## Crystals of space group Cm: computed volume per atom, lattice parameter c and band gap

Listed below are the volume per atom, lattice parameter c and band gap of 8 crystals of space group Cm. The values were calculated with the unnamed code at the HSE06 level.

```
crystal,volume per atom (Å³),c (Å),band gap (eV)
GeSiC2,11.04,5.4476,3.04
SiGe2Sn3N8,11.15,6.0188,2.06
SiGe3C4,11.44,5.5123,2.87
ThZrTiO6,13.72,7.1313,5.02
ZnCdO2,13.94,5.4487,1.61
In2BAsP2,20.88,5.6548,0.71
AlIn2AsP2,24.62,5.8222,1.71
In6Sb3As2P,31.18,7.7141,0.00
```

With 5.02 eV, the band gap of ThZrTiO6 is the largest in the set. The smallest band gap, 0.00 eV, is calculated for In6Sb3As2P. As a general tendency, crystals whose volume per atom is larger have a smaller band gap. This tendency is not followed by ThZrTiO6 and SiGe2Sn3N8. Although the volume per atom of ThZrTiO6 is larger (13.72 Å³ against 11.15 Å³), its band gap of 5.02 eV is larger than the 2.06 eV of SiGe2Sn3N8. For the 3 crystals that contain indium, the band gap averages 0.81 eV, against 2.92 eV for all other entries.